For 9 crystals of space group C2/m that contain oxygen I computed the band gap and density with PBEsol in GPAW. The table gives the results. Unlike the other columns, the mean atomic mass follows directly from the formula.

| crystal | band gap (eV) | mean atomic mass (u) | density (g/cm³) |
|---|---|---|---|
| Ta6O | 0.000 | 157 | 16.30 |
| Au4PBrO4 | 0.000 | 96 | 9.64 |
| Co2PtSnO4 | 0.000 | 62 | 9.48 |
| Sr2BiSbO6 | 2.034 | 60 | 6.82 |
| ZnCd2O3 | 0.000 | 56 | 7.15 |
| TaAlO4 | 4.045 | 45 | 6.35 |
| ZnAl4SnO8 | 0.279 | 30 | 4.69 |
| ScInSi2O7 | 3.583 | 30 | 4.19 |
| SiO2 | 5.567 | 20 | 3.99 |

As a tendency, the crystals whose band gap is larger have a lower density. One exception is Sr2BiSbO6: its band gap is larger than that of ZnAl4SnO8 (2.034 eV against 0.279 eV), yet its density is higher (6.82 g/cm³ against 4.69 g/cm³).